The table lists the electron affinity and ionisation energy of 12 single layers. All values were calculated with HSE06 in Quantum ESPRESSO 7.5. The crystal structures had been relaxed with PBEsol before these calculations.

| crystal | electron affinity (eV) | ionisation energy (eV) |
|---|---|---|
| Cs2O | 0.863 | 2.300 |
| BP | 4.071 | 5.412 |
| AlP | 2.623 | 5.821 |
| AgI | 3.290 | 6.498 |
| CrI3 | 4.494 | 6.519 |
| HfS2 | 5.125 | 6.837 |
| AgBr | 4.205 | 7.158 |
| CrBr3 | 4.329 | 7.408 |
| MnCdBr2Cl2 | 3.486 | 7.579 |
| CrBr2Cl | 4.384 | 7.617 |
| AgCl | 4.532 | 7.803 |
| ScFeCl6 | 5.610 | 8.725 |

In most cases, a larger electron affinity goes with a higher ionisation energy. Compare CrI3 with MnCdBr2Cl2. The electron affinity is larger for CrI3 (4.494 eV) than for MnCdBr2Cl2 (3.486 eV). Still, the ionisation energy of CrI3 is lower, at 6.519 eV against 7.579 eV.

The tendency also fails for HfS2 and CrBr2Cl. Of the two, HfS2 has the larger electron affinity, 5.125 eV against 4.384 eV. Even so, its ionisation energy of 6.837 eV is lower than the value of 7.617 eV for CrBr2Cl. The ionisation energy is highest for ScFeCl6, with 8.725 eV. It is lowest for Cs2O, with 2.300 eV. The 4 crystals that contain chlorine have a mean ionisation energy of 7.931 eV. For the others, the mean is 5.994 eV.